**Data for crystals that contain sulfur: volume per atom, density and band gap**

The table lists the volume per atom, density and band gap of 12 crystals that contain sulfur, calculated with optB88-vdW in VASP 6.6.1.

| crystal | structure | volume per atom (Å³) | density (g/cm³) | band gap (eV) |
|---|---|---|---|---|
| SiS2 | Ibam | 24.3 | 2.097 | 2.574 |
| PtSO | P4/nmm | 13.1 | 10.288 | 0.000 |
| WSeS | P6_3mc | 19.7 | 8.294 | 0.944 |
| GeSeS | P3m1 | 22.0 | 4.629 | 0.000 |
| PtS | P4_2/mmc | 19.1 | 9.881 | 0.278 |
| AlWS4 | C2/m | 18.7 | 5.015 | 0.000 |
| Al2TeS | P4/mmm | 22.1 | 4.021 | 0.000 |
| CdS | WC type | 21.4 | 5.612 | 0.000 |
| ZnS | zinc blende | 20.0 | 4.037 | 1.967 |
| CoSbS | Pmn2_1 | 17.4 | 6.774 | 0.000 |
| Na2BeSnS4 | I-4 | 22.5 | 2.785 | 2.197 |
| LuScS2 | P4/mmm | 18.7 | 6.308 | 0.000 |

Crystals with a higher density tend to have a smaller volume per atom. The trend does not hold for WSeS relative to AlWS4: density 8.294 g/cm³ against 5.015 g/cm³, volume per atom 19.7 Å³ against 18.7 Å³. The crystal with the higher density thus has the larger volume per atom. Density is the mean atomic mass divided by the volume per atom. For WSeS the mean atomic mass is 98.29 u, for AlWS4 it is 56.51 u. This difference outweighs the larger volume per atom of WSeS, so WSeS is the denser crystal. SiS2 has the largest volume per atom in the table, 24.3 Å³. The smallest is that of PtSO, 13.1 Å³.